Zinc-doped crystals that contain oxygen: maximum gap near the Fermi level, distance to the site's neighbours and maximum atomic spin moment

Each row holds one of 10 zinc-doped crystals that contain oxygen, together with its maximum gap near the Fermi level, distance to the site's neighbours and maximum atomic spin moment. The values come from PBE calculations run in VASP 6.6.1.

```
crystal	crystal structure	defect	max. gap near the Fermi level (eV)	mean distance to neighbours (Å)	max. spin moment of an atom (μB)
ScGaO3	R-3	Zn-doped, cell of 40 atoms	3.870	2.17	0.083
NaLiN2O6	R-3	Zn-doped, cell of 40 atoms	2.650	2.15	0.067
In2O3	Ia-3	Zn-doped, cell of 40 atoms	0.817	2.15	0.083
InHO2	Pmn2_1	Zn-doped, cell of 32 atoms	1.735	2.15	0.147
ScAlO3	R32	Zn-doped, cell of 40 atoms	4.210	2.13	0.094
GaInO3	R-3	Zn-doped, cell of 40 atoms	1.253	2.11	0.101
Ga4GeO8	C2/m	Zn-doped, cell of 26 atoms	1.926	2.09	0.157
AlGaO3	R32	Zn-doped, cell of 40 atoms	3.517	2.09	0.095
NaCoO2	P6_3/mmc	Zn-doped, cell of 32 atoms	0.683	2.09	0.240
DyBi2ClO4	P4/mmm	Zn-doped, cell of 32 atoms	0.246	2.04	4.946
```

Crystals with a larger maximum atomic spin moment mostly have a smaller distance to the site's neighbours, though not every pair follows this. One exception is Zn-doped InHO2: its maximum atomic spin moment is larger than that of Zn-doped ScAlO3 (0.147 μB against 0.094 μB), yet its distance to the site's neighbours is larger, at 2.15 Å against 2.13 Å. Of all entries, Zn-doped ScGaO3 has the largest distance to the site's neighbours (2.17 Å) and Zn-doped DyBi2ClO4 the smallest (2.04 Å).